Using VASP 6.6.1 with PBEsol, we calculated the density of states at the Fermi level and elastic constant C11 of 9 crystals of two elements. The table summarises these values.

```
crystal             DOS at the Fermi level (states/eV per atom)  C11 (GPa)
InBi (zinc blende)                                         0.09      47.92
LaMg7 (P4/mmm)                                             0.53      76.83
PdSi (zinc blende)                                         0.44      99.12
WPb2 (P6_222)                                              0.70     145.79
SiGe (rock salt)                                           0.45     192.80
FeTe (rock salt)                                           2.28     198.01
TiC (P6_3/mmc)                                             0.26     267.45
InN (rock salt)                                            0.01     288.02
VMn (CsCl type)                                            0.29     536.52
```

For the elastic constant C11, the two extremes are VMn, at 536.52 GPa, and InBi, at 47.92 GPa. For this set of crystals, the elastic constant C11 and the density of states at the Fermi level vary without any clear link between them.